# A table of lattice parameter a, transverse speed of sound and maximum zone-centre phonon frequency without LO shift for crystals of space group Pmm2

The table lists lattice parameter a, transverse speed of sound and maximum zone-centre phonon frequency without LO shift for 8 crystals of space group Pmm2. All values were obtained from GFN1-xTB calculations in tblite.

| crystal | a (Å) | transverse speed of sound (km/s) | max. phonon at Γ, no LO shift (cm⁻¹) |
|---|---|---|---|
| GaIn5BiP5 | 4.274 | 1.9 | 342.8 |
| In3As2P | 4.269 | 1.8 | 335.9 |
| Si5Ge6Sn | 4.073 | 3.0 | 345.6 |
| Al5InP6 | 3.994 | 3.4 | 400.5 |
| Al5BAs6 | 3.823 | 2.8 | 555.8 |
| Al3BAs2P2 | 3.763 | 3.4 | 563.9 |
| Si3PbC4 | 3.252 | 4.5 | 808.4 |
| HfTi3C2N2 | 3.078 | 3.9 | 574.8 |

In general, maximum zone-centre phonon frequency without LO shift and transverse speed of sound rise together in this set. For Al5BAs6 and Si5Ge6Sn, the trend is reversed: 555.8 cm⁻¹ against 345.6 cm⁻¹ in maximum zone-centre phonon frequency without LO shift, but 2.8 km/s against 3.0 km/s in transverse speed of sound, so the transverse speed of sound of Al5BAs6 is lower.

Nearly the same maximum zone-centre phonon frequency without LO shift (342.8 cm⁻¹, 345.6 cm⁻¹) does not imply similar transverse speed of sound, as GaIn5BiP5 (1.9 km/s) and Si5Ge6Sn (3.0 km/s) show. Among the 3 crystals that contain indium, the mean transverse speed of sound is 2.4 km/s. For all others it is 3.5 km/s.